The table lists the longitudinal speed of sound, elastic constant C33, Young's modulus and maximum zone-centre phonon frequency without LO shift of 14 crystals of space group P3m1, calculated with PET-OMat-S in UPET 0.3.1.

```
crystal      longitudinal speed of sound (km/s)  C33 (GPa)  Young's modulus (GPa)  max. phonon at Γ, no LO shift (cm⁻¹)
ZrNbCN                                    7.486        498                    325                                   684
WMoB                                      5.865        448                    321                                   680
Hf2NbCN2                                  6.192        396                    364                                   628
Zr2TaSiC2                                 6.476        305                    281                                   624
ZrWC                                      5.415        366                    235                                   610
Al2In4Sb3P3                               4.296        101                     68                                   418
TaNbMoP3                                  6.610        451                    308                                   412
Ni7Si2Ge2                                 5.466        257                    115                                   384
MnWSeS                                    4.086        243                    116                                   325
In6SbP5                                   4.271        106                     67                                   312
CdCuS2                                    4.185        116                     40                                   305
Zn4TeSe2S                                 4.192        108                     66                                   295
Ga2BiAs                                   3.320         89                     48                                   221
In2Au2Bi                                  2.251         46                     16                                   127
```

A higher Young's modulus generally went together with a higher maximum zone-centre phonon frequency without LO shift. TaNbMoP3 was an exception when compared with ZrWC. Its Young's modulus was higher, 308 GPa against 235 GPa, and yet its maximum zone-centre phonon frequency without LO shift was lower, 412 cm⁻¹ against 610 cm⁻¹. Calculations of this kind did not show whether all of these crystals can be made, and some exist only on paper.